Calculated distance to the site's neighbours and change in volume per atom for point defects in crystals that contain carbon

Let's look at 10 point defects in crystals that contain carbon. We use UPET with PET-OMat-S to calculate their distance to the site's neighbours and change in volume per atom, and the table sums them up.

\begin{tabular}{lrrrr}
\hline
crystal & crystal structure & defect & mean distance to neighbours (Å) & change in volume (\%) \\
\hline
Ta3CN2 & Imm2 & 25\% Si & 2.393 & 4.25 \\
HfTa3C4 & R-3m & B-doped, +3\% biaxial strain in the (111) plane, cell of 32 atoms & 2.301 & 0.38 \\
Hf8C5 & R-3m & 3.12\% Zr & 2.298 & 0.12 \\
WMoSiC & Pmm2 & 12.5\% N, +0.5\% biaxial strain in the (100) plane & 2.230 & -0.06 \\
Ta3WC2 & P3m1 & Nb-doped, cell of 24 atoms & 2.202 & 0.13 \\
Si4GeC3 & P-43m & Al-doped, cell of 32 atoms & 2.140 & 0.71 \\
TiSiC2 & P3m1 & N-doped, cell of 36 atoms & 1.988 & -0.62 \\
SiC & P6\_3mc & 6.25\% B, +4.5\% biaxial strain in the (0001) plane & 1.981 & 0.56 \\
Si5SnC6 & P3m1 & N-doped, cell of 48 atoms & 1.956 & -0.49 \\
KSrCO3F & P-6m2 & N-doped, cell of 42 atoms & 1.307 & 0.65 \\
\hline
\end{tabular}

If we scan the distance to the site's neighbours column, Ta3CN2 with 25% Si comes out on top and N-doped KSrCO3F ends up at the bottom. Distance to the site's neighbours goes up and down with no clear relation to change in volume per atom in these crystals. The 3 crystals that contain tantalum have a mean distance to the site's neighbours of 2.299 Å, and the others have one of 1.986 Å.